Point defects in crystals that contain zinc: distance to the site's neighbours, maximum gap near the Fermi level, change in volume per atom and substitution energy

Calculated distance to the site's neighbours, maximum gap near the Fermi level, change in volume per atom and substitution energy for 11 point defects in crystals that contain zinc. Method: r2SCAN+D3(BJ)-ATM. Code: unnamed code.

```
crystal       crystal structure                      defect  mean distance to neighbours (Å)  max. gap near the Fermi level (eV)  change in volume (%)  substitution energy (eV)
InGaZnO4                    R3m  Re-doped, cell of 28 atoms                            2.050                               1.245                  2.31                       4.6
Mg2ZnCdO4                P4/mmm  Cl-doped, cell of 32 atoms                            2.437                               0.917                  5.92                       4.5
Zn2PN3                   Cmc2_1  As-doped, cell of 36 atoms                            1.789                               2.928                  1.62                       2.8
Zn3Ga2Se6                    R3  In-doped, cell of 33 atoms                            2.690                               1.537                  2.42                       1.6
ZnCu2SiSe4                  I-4  Ga-doped, cell of 32 atoms                            2.547                               0.838                  1.41                       1.6
ZnGeO3                      R3c  Cd-doped, cell of 40 atoms                            2.106                               2.404                  1.27                       1.1
Mg2Zn2Hg3Te7                 Cm  Ga-doped, cell of 28 atoms                            2.740                               0.672                  1.32                       1.0
KZn2BBr2O3                  R32  Cd-doped, cell of 63 atoms                            2.163                               4.166                  1.03                       0.8
ZnTe                zinc blende  Be-doped, cell of 32 atoms                            2.475                               1.986                 −1.41                       0.3
Sr2ZnMoO6                  I4/m   W-doped, cell of 40 atoms                            1.915                               2.594                  0.15                      −1.2
ZnS                 zinc blende  Mg-doped, cell of 32 atoms                            2.412                               2.820                  0.94                      −1.3
```

Trend: larger distance to the site's neighbours, smaller maximum gap near the Fermi level. It holds for most rows, not all. One case that does not fit: Cd-doped KZn2BBr2O3 against W-doped Sr2ZnMoO6. The distance to the site's neighbours of Cd-doped KZn2BBr2O3 is larger (2.163 Å against 1.915 Å). Its maximum gap near the Fermi level is larger (4.166 eV against 2.594 eV). 5 crystals contain oxygen. Their mean distance to the site's neighbours is 2.134 Å. The others average 2.442 Å. Close in distance to the site's neighbours, not in maximum gap near the Fermi level. Cl-doped Mg2ZnCdO4: 2.437 Å and 0.917 eV. Mg-doped ZnS: 2.412 Å and 2.820 eV. Ga-doped Mg2Zn2Hg3Te7 has the largest distance to the site's neighbours in the table, 2.740 Å. As-doped Zn2PN3 has the smallest, 1.789 Å. Only neutral defects are considered. Atoms are exchanged with the pure elements.